All values below are calculated results, not measurements: mean nearest-neighbour distance and density of 16 crystals of space group P-6m2, obtained with SevenNet-0 using SevenNet.

| crystal | mean nearest-neighbour distance (Å) | density (g/cm³) |
|---|---|---|
| Mn2BiSb | 2.787 | 8.38 |
| K2VCS | 2.602 | 2.48 |
| Fe2TeSe | 2.557 | 7.61 |
| Mn3Al3Ir2 | 2.522 | 8.43 |
| NiCu2Te3 | 2.513 | 6.35 |
| Co6WMo | 2.495 | 11.35 |
| Co2NiCu | 2.491 | 8.90 |
| MnNi3 | 2.423 | 8.96 |
| Ta2SeC | 2.397 | 12.63 |
| LiLaF4 | 2.375 | 4.85 |
| Ni4SiGe | 2.347 | 8.14 |
| TiNbAlC | 2.336 | 5.19 |
| Co4GeP | 2.330 | 8.48 |
| HfNbN2 | 2.267 | 10.84 |
| HfTaNb2C4 | 2.163 | 8.98 |
| In2CdSnO6 | 2.096 | 6.49 |

The mean nearest-neighbour distance of Mn2BiSb is the largest in the set (2.787 Å), and that of In2CdSnO6 is the smallest (2.096 Å). I see no consistent connection between mean nearest-neighbour distance and density in these data. NiCu2Te3 and Co6WMo have nearly the same mean nearest-neighbour distance (2.513 Å and 2.495 Å) but clearly different density (6.35 g/cm³ and 11.35 g/cm³).